### Crystals of four elements: band gaps

Below are band gaps of 8 crystals of four elements. We calculated them with GPAW at the revPBE level. The crystal structures were relaxed beforehand with PBEsol. The column for mean atomic mass comes from the formula alone.

| crystal | mean atomic mass (u) | band gap (eV) |
|---|---|---|
| YFeCoB2 (I-4m2) | 45.1 | 0.000 |
| AlIn3Cu4O8 (P2/m) | 47.1 | 0.618 |
| SrTi2PbO6 (Fm-3m) | 48.7 | 2.035 |
| VGaGeC (R3m) | 51.3 | 0.000 |
| Al2In4AsP5 (Pm) | 61.9 | 1.187 |
| Ba2NbBiO6 (P4/mmm) | 67.3 | 0.000 |
| Mg2ZnCdSe4 (C2/m) | 67.8 | 0.596 |
| PtGeSeS (P4mm) | 94.7 | 0.000 |

In these crystals, band gap and mean atomic mass do not appear to be related in any clear way.

revPBE usually underestimates band gaps relative to measurements. Whether each of these crystals can be made is an open question here. These calculations do not answer it. Some have never been made.